## Band gaps for a set of crystals that contain antimony

This table covers 8 crystals that contain antimony. The columns give band gaps, calculated with PBE+D3 using VASP. Before these calculations, the structures had been relaxed with r2SCAN. The mean atomic mass column is derived from the formula alone.

| crystal | structure | mean atomic mass (u) | band gap (eV) |
|---|---|---|---|
| Ga2SbAs | Pmm2 | 84 | 0.00 |
| AlIn3B2Sb6 | C222 | 94 | 0.00 |
| AlIn2SbAs2 | Imm2 | 88 | 0.00 |
| AlIn3Tl2Sb6 | C222 | 126 | 0.00 |
| CaMg2Sb2 | P-3m1 | 66 | 0.81 |
| Al2GaSbAs2 | I-4m2 | 66 | 0.92 |
| Al4GaSb5 | Imm2 | 79 | 0.93 |
| Al2SbAs | Pmm2 | 63 | 0.94 |

As a tendency, a larger band gap goes with a lower mean atomic mass. Al4GaSb5 and CaMg2Sb2 go against the tendency. The band gap is larger for Al4GaSb5, at 0.93 eV against 0.81 eV. Its mean atomic mass is still higher, at 79 u against 66 u. The 3 crystals that contain indium have a mean band gap of 0.00 eV. The others average 0.72 eV.

PBE+D3 usually gives band gaps below the measured values.